# Band gaps of crystals that contain oxygen

For 10 crystals that contain oxygen, band gaps were calculated with HSE03 using VASP 6.6.1 and are tabulated below. The structures used here were relaxed with PBEsol in advance. The mean atomic mass column comes from the formula alone.

```
crystal,structure,band gap (eV),mean atomic mass (u)
Sc2O3,R-3c,5.786,28
LaOF,R-3m,5.650,58
Y2ScAlO6,P-6m2,4.599,35
CeSnO4,C2/c,3.311,54
TaNbO5,P2_1/m,3.248,51
MgCd3O4,P-43m,1.618,53
MgBi2O6,Pmn2_1,0.884,60
TaZnSbO6,F-43m,0.510,52
Y4MgP4O,P-43m,0.471,52
WMoO5,Amm2,0.000,51
```

At 5.786 eV, the band gap of Sc2O3 is the largest band gap in the table. At 0.000 eV, that of WMoO5 is the smallest band gap. Here the mean atomic mass says little about the band gap.